Films that contain gallium: mean nearest-neighbour distance, band gap, surface energy and work function

The table below gives the mean nearest-neighbour distance, band gap, surface energy and work function of 10 films that contain gallium, calculated with PBEsol in VASP 6.6.1.

| crystal | crystal structure | film | mean nearest-neighbour distance (Å) | band gap (eV) | surface energy (J/m²) | work function (eV) |
|---|---|---|---|---|---|---|
| Ga2InSb2As(100) | I-4m2 | 5.5 Å | 2.765 | 0.000 | 0.22 | 4.4 |
| GaIn2Sb2As(010) | Imm2 | 8.6 Å | 2.761 | 0.000 | 0.43 | 4.6 |
| GaIn2(001) | I4/mmm | 12.6 Å | 3.083 | 0.000 | 0.46 | 4.2 |
| GaIn2Sb3(010) | Imm2 | 6.8 Å | 2.737 | 0.000 | 0.50 | 4.5 |
| Ga2In3Sb5(100) | C2 | 5.0 Å | 2.760 | 0.000 | 0.56 | 4.1 |
| GaInPt(110) | half-Heusler | 8.7 Å | 2.588 | 0.000 | 0.99 | 4.4 |
| Lu2MgGa(110) | Heusler | 7.5 Å | 3.007 | 0.000 | 1.11 | 3.9 |
| Ga2CO(11-20) | P3m1 | 9.9 Å | 1.926 | 0.000 | 1.18 | 5.0 |
| Ga2CuSiN4(11-20) | P-6m2 | 8.0 Å | 1.830 | 0.000 | 1.72 | 5.1 |
| Al2GaNi2(11-20) | P3m1 | 4.0 Å | 2.403 | 0.000 | 1.76 | 4.7 |

The surface energy and the mean nearest-neighbour distance tend to move in opposite directions: crystals with a higher surface energy mostly show a smaller mean nearest-neighbour distance. This does not hold for Lu2MgGa(110) and GaIn2Sb3(010). The surface energy of Lu2MgGa(110) is higher, at 1.11 J/m² against 0.50 J/m², but its mean nearest-neighbour distance is larger, at 3.007 Å against 2.737 Å. Another exception is GaIn2(001), whose surface energy of 0.46 J/m² is higher than that of Ga2InSb2As(100) (0.22 J/m²), while its mean nearest-neighbour distance (3.083 Å) is nonetheless larger than the value for Ga2InSb2As(100) (2.765 Å). The surface energy ranges from 0.22 J/m² for Ga2InSb2As(100) to 1.76 J/m² for Al2GaNi2(11-20). The mean surface energy is 0.53 J/m² for the 6 crystals that contain indium, against 1.44 J/m² for the rest.